Calculations with GPAW 26.7.0 at the PBEsol level yielded the maximum gap near the Fermi level, maximum shift of a host atom and outward shift of the neighbours reported below for 10 fluorine vacancies in crystals that contain fluorine.

| crystal | crystal structure | defect | max. gap near the Fermi level (eV) | max. shift of a host atom (Å) | mean outward shift of neighbours (Å) |
|---|---|---|---|---|---|
| RbKMg2F6 | P4/mmm | F vacancy (site 1 of 3), cell of 29 atoms | 5.020 | 0.04 | 0.0 |
| CaCrF4 | I4/mcm | F vacancy, cell of 23 atoms | 0.745 | 0.12 | -0.1 |
| NaBF4 | Cmcm | F vacancy (site 1 of 2), cell of 35 atoms | 5.092 | 0.09 | -0.1 |
| BaIF | P4/nmm | F vacancy, cell of 23 atoms | 2.710 | 0.05 | 0.1 |
| GaF3 | R-3c | F vacancy, cell of 31 atoms | 3.696 | 0.08 | 0.0 |
| BaSrF4 | P4/mmm | F vacancy, cell of 23 atoms | 5.144 | 0.07 | 0.0 |
| WO2F2 | – | F vacancy, sheet, cell of 19 atoms | 1.420 | 0.40 | 0.3 |
| SrBiS2F | – | F vacancy, sheet, cell of 19 atoms | 0.998 | 0.45 | 0.2 |
| CaF2 | fluorite | F vacancy, cell of 23 atoms | 5.400 | 0.02 | 0.0 |
| K2Na3F5 | R-3m | F vacancy (site 2 of 3), cell of 29 atoms | 4.897 | 0.12 | 0.1 |

Among the crystals in the table, the F vacancy in CaF2 has the largest maximum gap near the Fermi level (5.400 eV), whereas the F vacancy in CaCrF4 has the smallest (0.745 eV). The maximum shift of a host atom tends to decrease as the maximum gap near the Fermi level increases, so that crystals whose maximum gap near the Fermi level is larger mostly show a smaller maximum shift of a host atom. This trend does not hold for every pair, however. Of the F vacancy in NaBF4 and the F vacancy in BaIF, the F vacancy in NaBF4 has the larger maximum gap near the Fermi level (5.092 eV against 2.710 eV), yet its maximum shift of a host atom (0.09 Å) is larger than that of the F vacancy in BaIF (0.05 Å).